Worked example: elastic constant C33, Debye temperature, volume per atom and estimated Vickers hardness of crystals of space group P-4m2

The table below lists the elastic constant C33, Debye temperature, volume per atom and estimated Vickers hardness of 10 crystals of space group P-4m2, all calculated with PBEsol in VASP.

| crystal | C33 (GPa) | elastic Debye temperature (K) | volume per atom (Å³) | estimated Vickers hardness (GPa) |
|---|---|---|---|---|
| AlBP2 | 238 | 701 | 15.7 | 11 |
| In2PN | 117 | 307 | 20.0 | 5 |
| Si7Sn | 139 | 498 | 21.6 | 8 |
| GaAlAs2 | 108 | 353 | 22.8 | 6 |
| AlIn3P4 | 100 | 329 | 24.0 | 5 |
| In3AsP2 | 89 | 274 | 26.3 | 5 |
| AlInSbP | 85 | 283 | 27.0 | 4 |
| In4SbAsP2 | 80 | 242 | 28.3 | 4 |
| Al3InSb4 | 74 | 254 | 30.6 | 4 |
| In4Sb3As | 64 | 202 | 33.0 | 3 |

As a rule, Debye temperature and elastic constant C33 move together in this table. A higher Debye temperature tends to come with a higher elastic constant C33, though not in every case. An exception appears with GaAlAs2 and In2PN. Although GaAlAs2 has the higher Debye temperature (353 K against 307 K), its elastic constant C33 of 108 GPa is lower than the 117 GPa of In2PN.

The 7 crystals that contain indium have a mean Debye temperature of 270 K. For the others, the mean is 517 K. If we sort by Debye temperature, AlBP2 comes out on top with 701 K and In4Sb3As ends up last with 202 K.